## Calculated band gap, surface energy and mean nearest-neighbour distance for films with (010) faces that contain nitrogen

Below you'll find 8 films with (010) faces that contain nitrogen with their band gap, surface energy and mean nearest-neighbour distance. These are calculated values. The method was r2SCAN, run in VASP.

```
crystal	crystal structure	film	band gap (eV)	surface energy (J/m²)	mean nearest-neighbour distance (Å)
Hf4CN(010)	Cmmm	3.8 Å	0.0	2.34	2.21
ZrHf3N4(010)	C2/m	4.8 Å	0.0	3.02	2.18
TaNbN2(010)	Pmm2	7.3 Å	0.0	3.30	2.14
ZrMo2N3(010)	Cmc2_1	7.5 Å	0.0	1.89	2.13
Ti2CN(010)	Cmmm	4.2 Å	0.0	1.74	2.07
Ti2NbCN2(010)	Imm2	8.6 Å	0.0	1.60	2.06
InAlN2(010)	Cm	5.0 Å	1.1	1.89	1.90
MgSiN2(010)	Pna2_1	6.5 Å	3.2	2.17	1.77
```

Hf4CN(010) comes out with the largest mean nearest-neighbour distance, 2.21 Å. At the other end is MgSiN2(010), with 1.77 Å. Mean nearest-neighbour distance and band gap mostly move in opposite directions. Where the mean nearest-neighbour distance is larger, the band gap is usually smaller.